For 9 films with (11-20) faces, the table gives the mean nearest-neighbour distance, surface energy and band gap as calculated with PBEsol in GPAW.

```
crystal	crystal structure	film	mean nearest-neighbour distance (Å)	surface energy (J/m²)	band gap (eV)
ZnHgTeSe(11-20)	P3m1	6.5 Å	2.4966	0.240	1.4
Mg2AsI(11-20)	R3m	4.4 Å	2.5632	0.316	1.9
Tl(11-20)	hcp	5.2 Å	3.3430	0.440	0.0
Al3Ga2Sb5(11-20)	R3m	6.5 Å	2.6540	0.629	0.0
LaY2(11-20)	P-6m2	7.2 Å	3.4292	1.001	0.0
YAl2Ge2(11-20)	P-3m1	8.5 Å	2.6103	1.101	0.0
Ga3InC3(11-20)	P-6m2	8.6 Å	2.0039	1.487	0.0
FeNi(11-20)	WC type	6.2 Å	2.4132	2.632	0.0
NbMoB4(11-20)	P6/mmm	9.2 Å	1.9593	2.723	0.0
```

Looking at the surface energy column, the highest value belongs to NbMoB4(11-20) (2.723 J/m²) and the lowest to ZnHgTeSe(11-20) (0.240 J/m²). In most cases, a crystal with a higher surface energy has a smaller band gap. Mg2AsI(11-20) goes against this tendency. Its surface energy is higher than that of ZnHgTeSe(11-20) (0.316 J/m² against 0.240 J/m²), yet its band gap, 1.9 eV, is larger than the 1.4 eV of ZnHgTeSe(11-20).